The density and minimum direct gap in this table rest on calculations with r2SCAN in VASP and cover 9 crystals of space group Cm. Such calculations do not reveal whether each of these crystals can be made. A few of them exist only on paper.

| crystal | density (g/cm³) | minimum direct gap (eV) |
|---|---|---|
| Zn2CdO3 | 6.08 | 0.7 |
| Ge2SnTe2Se | 5.84 | 0.6 |
| GaIn5As3P3 | 5.10 | 0.6 |
| Mg2CdGe3O6 | 4.61 | 1.7 |
| YScAl2N4 | 4.60 | 2.2 |
| Al2In3As3P2 | 4.56 | 1.4 |
| Al4InSb5 | 4.52 | 1.5 |
| Ga5InP6 | 4.25 | 1.7 |
| ScNb2AlO8 | 4.18 | 4.1 |

Crystals with a higher density tend to have a smaller minimum direct gap, though not in every case. Mg2CdGe3O6 runs against this trend. Its density is higher than that of Al2In3As3P2 (4.61 g/cm³ against 4.56 g/cm³), yet its minimum direct gap is larger (1.7 eV against 1.4 eV). With densities of 4.25 g/cm³ and 4.18 g/cm³, Ga5InP6 and ScNb2AlO8 are close in density. Their minimum direct gaps, 1.7 eV and 4.1 eV, are not.